### Crystals that contain carbon: Young's modulus, Debye temperature and density

Here are the calculated Young's modulus, Debye temperature and density of 9 crystals that contain carbon. Method: PET-OMat-S, run in UPET.

| crystal | structure | Young's modulus (GPa) | elastic Debye temperature (K) | density (g/cm³) |
|---|---|---|---|---|
| Si14GeC | P-4m2 | 150.74 | 600.0 | 2.61 |
| Si5Sn2C | P-42m | 84.27 | 346.1 | 3.94 |
| TiVCN | P3m1 | 412.23 | 858.6 | 5.44 |
| Zr7HfC3N5 | Cm | 377.88 | 635.3 | 7.71 |
| HfTi2Nb2C2N3 | Imm2 | 377.19 | 644.1 | 8.03 |
| HfTi2CN2 | Imm2 | 400.94 | 668.6 | 8.19 |
| Ta3Nb3C2N4 | C2 | 397.97 | 561.2 | 10.53 |
| TaNbC2 | C2/m | 426.81 | 586.7 | 10.91 |
| Ta2MoC3 | C2/m | 457.28 | 568.5 | 12.47 |

In density, Si14GeC sits at the bottom with 2.61 g/cm³. Ta2MoC3 sits at the top with 12.47 g/cm³. Crystals with a higher density mostly have a higher Young's modulus as well. Compare HfTi2Nb2C2N3 and TiVCN. HfTi2Nb2C2N3 has a higher density (8.03 g/cm³, against 5.44 g/cm³ for TiVCN), but a lower Young's modulus (377.19 GPa, against 412.23 GPa).